# Computed band gaps for a set of crystals that contain cadmium

The table below lists the band gaps of 18 crystals that contain cadmium, calculated with G0W0@PBEsol in VASP. The structures entering these calculations had been optimized with r2SCAN. The mean atomic mass is not a calculated quantity but follows directly from the chemical formula.

| crystal | structure | band gap (eV) | mean atomic mass (u) |
|---|---|---|---|
| CdGe2SnO7 | C2 | 3.7 | 44.4 |
| CdTe | rock salt | 0.0 | 120.0 |
| Mg3Be2CdTe6 | Cm | 3.1 | 80.7 |
| CdTe | zinc blende | 1.3 | 120.0 |
| Mg3CdO4 | P-4m2 | 3.2 | 31.2 |
| CaCdC2O6 | R-3 | 5.9 | 27.3 |
| CdPd | CsCl type | 0.0 | 109.4 |
| Mg5CdTe6 | P31m | 3.2 | 83.3 |
| RbCdF3 | cubic perovskite | 6.1 | 51.0 |
| Cd3HgSe2S2 | P3m1 | 0.8 | 95.0 |
| Be5CdTe6 | P31m | 2.8 | 76.9 |
| CdSe | zinc blende | 1.2 | 95.7 |
| GaCdS2Cl | P2/m | 1.6 | 56.3 |
| CdSbO3 | R3 | 2.1 | 56.4 |
| MgZn2CdO4 | Pm | 1.7 | 41.4 |
| InCdS2Cl | P2/m | 1.4 | 65.4 |
| Cd4SeS3 | P3m1 | 1.4 | 78.1 |
| Mg4BeCdTe6 | Cm | 3.2 | 82.0 |

The mean atomic mass tends to be lower where the band gap is larger, although the trend is not strict. One departure from the trend involves Mg5CdTe6 and GaCdS2Cl: Mg5CdTe6 has the larger band gap of the two (3.2 eV versus 1.6 eV) but the higher mean atomic mass (83.3 u versus 56.3 u). Mg4BeCdTe6 and MgZn2CdO4 likewise do not follow the tendency. With 3.2 eV, the band gap of Mg4BeCdTe6 is larger than the 1.7 eV of MgZn2CdO4, but its mean atomic mass (82.0 u) is higher than that of MgZn2CdO4 (41.4 u).

The present calculations give no indication of whether every crystal considered can be synthesised. Some exist only as hypothetical structures.